For 14 single layers I computed the minimum direct gap and electron affinity with PBEsol+D3(BJ) in VASP. The table gives the results.

```
crystal  minimum direct gap (eV)  electron affinity (eV)
CdCl2                        4.0                    3.88
Tl2O                         0.7                    4.22
MgAl2H8                      4.7                    3.16
GaTe                         2.0                    3.80
SiS2                         2.0                    5.01
Rb2O                         0.7                    1.12
GaSe                         2.2                    3.70
Na2O                         1.0                    1.52
Cs2O                         1.4                    1.06
LiHO                         4.0                    1.09
SnS2                         1.8                    5.15
Bi2Te3                       1.3                    4.26
Bi2Se3                       1.3                    4.97
CaCl2                        6.0                    2.50
```

The electron affinity ranges from 1.06 eV for Cs2O to 5.15 eV for SnS2. There is no clear pattern connecting the minimum direct gap with the electron affinity in these data. Averaged over the 5 crystals that contain oxygen, the electron affinity is 1.80 eV, against 4.05 eV for the rest.